The lattice parameter c and formation energy were calculated for 9 crystals of space group Cc that contain nitrogen. The method is MACE-MPA-0. The program is MACE 0.3.16.

\begin{tabular}{lrr}
\hline
crystal & c (Å) & formation energy (eV/atom) \\
\hline
Hf2N2O & 5.84 & -2.279 \\
Ti2N2O & 5.56 & -1.919 \\
HfSiN2O & 5.39 & -1.894 \\
ScAl2N3 & 5.91 & -1.506 \\
HfGeN2O & 5.42 & -1.310 \\
HfSi2N4 & 5.69 & -1.148 \\
TiMoN2 & 5.52 & -0.943 \\
AlGa2N3 & 5.50 & -0.837 \\
Si3Sn3N8 & 6.05 & -0.412 \\
\hline
\end{tabular}

The formation energy varies without a clear pattern as the lattice parameter c changes. The largest value of the formation energy is -0.412 eV/atom, for Si3Sn3N8. The smallest is -2.279 eV/atom, for Hf2N2O.